# Data set: density, minimum direct gap and mean nearest-neighbour distance of crystals that contain magnesium

Here we report the density, minimum direct gap and mean nearest-neighbour distance for 11 crystals that contain magnesium, all calculated with PBE+U using VASP 6.6.1.

```
crystal,density (g/cm³),minimum direct gap (eV),mean nearest-neighbour distance (Å)
MgZnTe2 (P3m1),4.5,1.478,2.72
MgPbS2 (P3m1),4.3,1.773,2.57
MgZn5Te3Se3 (P3m1),5.0,0.824,2.54
MgCdF4 (Cmmm),4.3,4.339,2.06
MgZnO2 (P-4m2),4.2,2.347,1.98
MgZnO2 (P3m1),4.2,2.263,1.97
MgZn2O3 (P3m1),4.9,2.144,1.94
Mg2SiSnO6 (R3),4.7,3.488,1.90
Mg2ZrSiO6 (R3),4.3,4.694,1.89
Mg2TiSiO6 (R3),3.7,3.642,1.88
Mg2SiGeO6 (R3),4.2,4.438,1.87
```

A larger mean nearest-neighbour distance generally goes with a smaller minimum direct gap in this table. Compare MgCdF4 with MgZn2O3: MgCdF4 has a larger mean nearest-neighbour distance (2.06 Å against 1.94 Å), and still its minimum direct gap is larger (4.339 eV against 2.144 eV). At 2.72 Å, the mean nearest-neighbour distance of MgZnTe2 is the largest in the table. Mg2SiGeO6 sits at the other end with 1.87 Å.